Point defects in crystals that contain oxygen: substitution energy, change in volume per atom and distance to the site's neighbours

Below are 20 point defects in crystals that contain oxygen. For each, substitution energy, change in volume per atom and distance to the site's neighbours were computed with PET-OMat-S in UPET.

| crystal | crystal structure | defect | substitution energy (eV) | change in volume (%) | mean distance to neighbours (Å) |
|---|---|---|---|---|---|
| La2SeO2 | P-3m1 | Eu-doped, cell of 30 atoms | 1.3 | -0.3 | 2.463 |
| TiO2 | P4_2/mnm | Ga-doped, cell of 24 atoms | 5.4 | 0.1 | 2.007 |
| YAlO3 | Imma | Zr-doped, cell of 40 atoms | 1.9 | -0.5 | 2.168 |
| Ca2NbBiO6 | Amm2 | Pb-doped, cell of 40 atoms | 3.8 | 0.1 | 2.604 |
| GaAgO2 | R-3m | Al-doped, cell of 52 atoms | -2.9 | -0.7 | 1.951 |
| LaTaN2O | Fmmm | Se-doped, cell of 30 atoms | 2.4 | 4.5 | 2.441 |
| In2O3 | R-3c | Ge-doped, cell of 30 atoms | 0.8 | -1.6 | 2.009 |
| In2Ge2O7 | C2/m | Si-doped, cell of 33 atoms | -1.6 | -5.1 | 1.834 |
| Zn2In2CdO6 | R3m | Mg-doped, cell of 44 atoms | -2.5 | -0.1 | 2.071 |
| LiNbO3 | R-3 | Zn-doped, cell of 40 atoms | 1.8 | -1.2 | 2.166 |
| Ba2ZrRuO6 | P4/mmm | Sr-doped, cell of 40 atoms | 0.0 | -0.6 | 2.894 |
| SiO2 | P4_2/mnm | Sb-doped, cell of 24 atoms | 7.2 | 7.0 | 1.992 |
| YNbO4 | C2/c | Ti-doped, cell of 24 atoms | 1.1 | -1.0 | 1.885 |
| HfO2 | P4_2/nmc | Ta-doped, cell of 24 atoms | 3.5 | -1.7 | 1.998 |
| Rb2PbO3 | Cmc2_1 | Al-doped, cell of 36 atoms | -3.5 | -2.8 | 1.899 |
| ZnCdSnO4 | Imma | Sb-doped, cell of 28 atoms | 1.1 | 1.0 | 2.094 |
| GeSnO4 | Cmmm | Bi-doped, cell of 24 atoms | 2.6 | 6.9 | 2.199 |
| ZnSnBi2O6 | R3 | Ti-doped, cell of 40 atoms | -3.5 | -2.1 | 2.054 |
| Li2TaNbO6 | R3 | Cd-doped, cell of 40 atoms | 2.9 | 2.7 | 2.340 |
| Mg2SiGeO6 | R3 | Au-doped, cell of 40 atoms | 8.0 | 3.2 | 2.337 |

Split the table. The 3 crystals that contain zinc average -1.6 eV in substitution energy, the remaining ones 2.0 eV. Where the substitution energy is higher, the change in volume per atom is mostly larger too. One exception is Ta-doped HfO2. Its substitution energy is higher than that of Mg-doped Zn2In2CdO6, 3.5 eV against -2.5 eV. Yet its change in volume per atom is smaller, -1.7 % against -0.1 %. Compare also Ga-doped TiO2 and Se-doped LaTaN2O. Ga-doped TiO2 has the higher substitution energy: 5.4 eV, while Se-doped LaTaN2O has 2.4 eV. Its change in volume per atom is nevertheless smaller: 0.1 %, while Se-doped LaTaN2O has 4.5 %.

Neutral defects only. Each energy assumes atoms are exchanged with the pure elements.